Formation energy and lattice parameter a for a set of crystals of the WC type that contain silver

Calculations with PET-OMat-S, performed in UPET, provide the formation energy and lattice parameter a of the 7 crystals of the WC type that contain silver gathered in the following table.

```
crystal  formation energy (eV/atom)  a (Å)
AgRu                          0.566   2.74
CoAg                          0.441   2.71
AgIr                          0.357   2.75
NiAg                          0.283   2.72
InAg                          0.000   3.28
AgPt                         −0.047   2.81
AlAg                         −0.057   2.96
```

A larger lattice parameter a generally goes along with a lower formation energy in this set. Not every pair follows this pattern. Although AgRu has a larger lattice parameter a than CoAg, 2.74 Å versus 2.71 Å, its formation energy of 0.566 eV/atom is higher than that of CoAg, which is 0.441 eV/atom. In terms of formation energy, the table spans from AlAg, at −0.057 eV/atom, up to AgRu, at 0.566 eV/atom.